This entry collects the elastic constant C13, mean nearest-neighbour distance and longitudinal speed of sound of 8 crystals that contain bismuth. The values are results of PBEsol calculations performed with CP2K.

| crystal | C13 (GPa) | mean nearest-neighbour distance (Å) | longitudinal speed of sound (km/s) |
|---|---|---|---|
| RuBiO3 (R3c) | 122.8 | 2.115 | 5.2 |
| NbSiBi (P4/nmm) | 75.8 | 2.750 | 5.1 |
| InBiN2 (P4/mmm) | 84.3 | 2.470 | 5.0 |
| Bi2SbTe3 (P-3m1) | 41.8 | 3.205 | 3.0 |
| CsMo2BiO8 (P-3m1) | 13.8 | 1.942 | 3.0 |
| LiBi (P4/mmm) | 23.3 | 3.189 | 2.8 |
| K5Sr2Bi3 (I4/mmm) | 9.2 | 3.599 | 2.7 |
| Cs5Sr2Bi3 (I4/mmm) | 7.7 | 3.784 | 2.2 |

Of the crystals in the table, RuBiO3 has the highest longitudinal speed of sound, at 5.2 km/s, and Cs5Sr2Bi3 the lowest, at 2.2 km/s. As a rule, the longitudinal speed of sound and the elastic constant C13 rise together in this table, although individual crystals may depart from this. The tendency does not hold for NbSiBi and InBiN2. With a longitudinal speed of sound of 5.1 km/s, NbSiBi lies above InBiN2 at 5.0 km/s, yet the elastic constant C13 of NbSiBi is lower, with 75.8 GPa against 84.3 GPa.